## Crystals of space group P4/mmm: net spin moment per atom and density of states near the Fermi level

The net spin moment per atom and density of states near the Fermi level shown here for 13 crystals of space group P4/mmm are calculated values. VASP 6.6.1 was used, with LAK as the method. The crystal structures had been relaxed with PBEsol before these calculations. Not all of these crystals are necessarily possible to make. Calculations of this kind cannot show this, and some of the crystals exist only on paper.

```
crystal    net moment per atom (μB)  DOS within 0.2 eV of the Fermi level (states/eV per atom)
Sr2CoCuO6                     0.305                                                        0.4
LaMnAl2                       0.802                                                        0.6
FeNi6Pt                       1.022                                                        0.9
GdIn5Rh                       1.010                                                        0.3
FePt                          1.768                                                        0.5
Ba2CeMoO6                     0.200                                                        0.2
MnFe4Co3                      2.464                                                        0.3
CoNi6Pt                       0.887                                                        0.9
SmIn5Rh                       0.823                                                        0.8
MnFeNi6                       1.380                                                        0.3
HfCrCN                        0.644                                                        0.2
Ni6PdPt                       0.726                                                        1.1
MnNi3Pt2                      1.168                                                        0.6
```

The net spin moment per atom of MnFe4Co3, 2.464 μB, is the largest value in the table. At the other end, 0.200 μB is obtained for Ba2CeMoO6. In this table, net spin moment per atom and density of states near the Fermi level do not appear to be related in any clear way. The net spin moment per atom of FeNi6Pt, 1.022 μB, is close to that of GdIn5Rh, 1.010 μB. The density of states near the Fermi level, however, is 0.9 states/eV per atom for FeNi6Pt and 0.3 states/eV per atom for GdIn5Rh.